Films that contain nitrogen: surface energy and mean nearest-neighbour distance

14 films that contain nitrogen with their surface energy and mean nearest-neighbour distance, calculated with PET-OMAD-S in UPET.

| crystal | crystal structure | film | surface energy (J/m²) | mean nearest-neighbour distance (Å) |
|---|---|---|---|---|
| ZrN(001) | rock salt | 9.2 Å | 1.42 | 2.21 |
| Hf3CN2(110) | I4/mmm | 4.6 Å | 1.63 | 2.16 |
| Nb2CN(100) | Imm2 | 8.9 Å | 2.81 | 2.14 |
| Zr5HfN6(010) | C2/m | 9.6 Å | 2.76 | 2.19 |
| Ti2CN(11-20) | R-3m | 7.5 Å | 3.50 | 2.03 |
| HfWN2(11-20) | P-6m2 | 4.4 Å | 2.44 | 2.08 |
| B2PN(11-20) | P3m1 | 5.8 Å | -0.07 | 1.57 |
| NbN(11-20) | WC type | 7.4 Å | 2.84 | 2.12 |
| Sc2GaN3(10-10) | P-3m1 | 10.9 Å | 2.81 | 2.05 |
| Zr2HfTi3N6(100) | C2/m | 4.7 Å | 2.84 | 2.09 |
| YSc2AlN4(010) | C2/m | 4.8 Å | 2.54 | 2.02 |
| ZrHfTiN3(010) | Imm2 | 4.4 Å | 1.39 | 2.13 |
| Zr3HfN4(11-20) | P-6m2 | 6.3 Å | 2.49 | 2.12 |
| YN(110) | rock salt | 6.9 Å | 2.16 | 2.22 |

The largest mean nearest-neighbour distance belongs to YN(110) at 2.22 Å, the smallest mean nearest-neighbour distance to B2PN(11-20) at 1.57 Å. Between mean nearest-neighbour distance and surface energy there is no clear trend in these data. NbN(11-20) and ZrHfTiN3(010) have nearly the same mean nearest-neighbour distance (2.12 Å, 2.13 Å) but clearly different surface energy (2.84 J/m², 1.39 J/m²).